## Calculated density and band gap for crystals of space group C2

For 9 crystals of space group C2, we calculated the density and band gap with LAK, using VASP, and collect the results here.

\begin{tabular}{lrr}
\hline
crystal & density (g/cm³) & band gap (eV) \\
\hline
Ta3WSi2 & 13.544 & 0.00 \\
Nb3WSi2 & 8.769 & 0.00 \\
In5As3N2 & 5.850 & 0.00 \\
YAl2Ga2InN6 & 5.131 & 2.09 \\
B3BiO6 & 4.905 & 4.29 \\
V4WMoO16 & 4.225 & 1.30 \\
K2GeSnO4 & 3.987 & 2.97 \\
B3SbO6 & 3.735 & 4.50 \\
B3AsO6 & 3.141 & 5.15 \\
\hline
\end{tabular}

Across the table, density and band gap mostly move in opposite directions, a higher density usually meaning a smaller band gap. Compare YAl2Ga2InN6 and V4WMoO16: YAl2Ga2InN6 has the higher density, 5.131 g/cm³ against 4.225 g/cm³, yet its band gap of 2.09 eV is larger than the 1.30 eV found for V4WMoO16.

The 3 crystals that contain tungsten have a mean density of 8.846 g/cm³, the others 4.458 g/cm³. Of all entries, Ta3WSi2 has the highest density, at 13.544 g/cm³, and B3AsO6 the lowest, at 3.141 g/cm³.